Computed distance to the site's neighbours, change in volume per atom and maximum gap near the Fermi level of selected antimony-doped crystals

Using VASP with LDA, the distance to the site's neighbours, change in volume per atom and maximum gap near the Fermi level of 16 antimony-doped crystals were calculated, and they are listed in the following table.

| crystal | crystal structure | defect | mean distance to neighbours (Å) | change in volume (%) | max. gap near the Fermi level (eV) |
|---|---|---|---|---|---|
| SnSiO4 | Pc | Sb-doped, cell of 24 atoms | 1.916 | 3.991 | 2.125 |
| SiGeO4 | P-42_1m | Sb-doped, cell of 24 atoms | 2.036 | 5.743 | 1.959 |
| WMoS4 | P-6m2 | Sb-doped, cell of 24 atoms | 2.515 | 3.443 | 0.450 |
| GeSn3O8 | Immm | Sb-doped, cell of 24 atoms | 2.036 | 1.642 | 0.575 |
| Si | diamond | Sb-doped, cell of 32 atoms | 2.560 | 1.428 | 0.356 |
| Al2CdTe4 | I-4 | Sb-doped, cell of 35 atoms | 2.984 | 1.865 | 1.003 |
| BeCdSeS | R3m | Sb-doped, cell of 28 atoms | 2.322 | 2.397 | 1.174 |
| SiC | zinc blende | Sb-doped, cell of 54 atoms | 2.056 | 1.563 | 1.293 |
| SiO2 | P3_221 | Sb-doped, cell of 27 atoms | 1.963 | 6.544 | 3.407 |
| MgZnO2 | P3m1 | Sb-doped, cell of 36 atoms | 2.190 | 3.583 | 1.402 |
| MgZnSi2O6 | R3 | Sb-doped, cell of 40 atoms | 2.083 | 4.159 | 2.692 |
| SiGe | Pmma | Sb-doped, cell of 32 atoms | 2.598 | 1.597 | 0.267 |
| Si2GeN4 | R3m | Sb-doped, cell of 28 atoms | 2.006 | 3.891 | 1.985 |
| HfNiSn | half-Heusler | Sb-doped, cell of 24 atoms | 2.574 | -0.027 | 0.445 |
| ZrSnO4 | Cmmm | Sb-doped, cell of 24 atoms | 2.083 | 0.892 | 1.611 |
| Mg2PtO4 | Imma | Sb-doped, cell of 28 atoms | 2.101 | 4.288 | 0.381 |

- The largest distance to the site's neighbours belongs to Sb-doped Al2CdTe4, at 2.984 Å, while Sb-doped SnSiO4 has the smallest, at 1.916 Å.
- The distance to the site's neighbours and the maximum gap near the Fermi level tend to move in opposite directions: a larger distance to the site's neighbours usually goes with a smaller maximum gap near the Fermi level.
- Sb-doped Al2CdTe4 goes against this tendency: its distance to the site's neighbours is larger than that of Sb-doped Mg2PtO4 (2.984 Å against 2.101 Å), yet its maximum gap near the Fermi level is larger (1.003 eV against 0.381 eV).
- Another exception is found for Sb-doped MgZnO2. With 2.190 Å, its distance to the site's neighbours is larger than the 2.036 Å of Sb-doped GeSn3O8, but its maximum gap near the Fermi level (1.402 eV) is larger than that of Sb-doped GeSn3O8 (0.575 eV).
- A similar distance to the site's neighbours does not mean a similar maximum gap near the Fermi level here: Sb-doped MgZnSi2O6 and Sb-doped Mg2PtO4 have 2.083 Å and 2.101 Å, but 2.692 eV and 0.381 eV.
- Grouping the crystals shows that the 8 which contain oxygen reach a mean distance to the site's neighbours of 2.051 Å, against 2.452 Å for the others.